Below are 8 crystals of space group Imm2. Their minimum direct gaps come from calculations with PBE in CP2K. The structures used here come from an earlier relaxation with PBE+D3(BJ). The mean atomic mass is not a calculated result. It follows from the formula.

```json
[
  {"crystal": "WMo3S8", "mean atomic mass (u)": 60.7, "minimum direct gap (eV)": 1.5},
  {"crystal": "W3MoSe8", "mean atomic mass (u)": 106.6, "minimum direct gap (eV)": 1.2},
  {"crystal": "W2TeS3", "mean atomic mass (u)": 98.6, "minimum direct gap (eV)": 0.6},
  {"crystal": "W3MoS8", "mean atomic mass (u)": 75.3, "minimum direct gap (eV)": 1.6},
  {"crystal": "WMoTe2Se2", "mean atomic mass (u)": 115.5, "minimum direct gap (eV)": 0.9},
  {"crystal": "WMoTeSe3", "mean atomic mass (u)": 107.4, "minimum direct gap (eV)": 0.8},
  {"crystal": "MoSeS", "mean atomic mass (u)": 69.0, "minimum direct gap (eV)": 1.3},
  {"crystal": "WSeS", "mean atomic mass (u)": 98.3, "minimum direct gap (eV)": 1.4}
]
```

The largest minimum direct gap belongs to W3MoS8, with 1.6 eV. The smallest minimum direct gap belongs to W2TeS3, with 0.6 eV. There is a trend in the table. Crystals with a higher mean atomic mass tend to have a smaller minimum direct gap. WMoTe2Se2 and W2TeS3 go against this trend. The mean atomic mass of WMoTe2Se2 is higher (115.5 u against 98.6 u). But its minimum direct gap is larger (0.9 eV against 0.6 eV).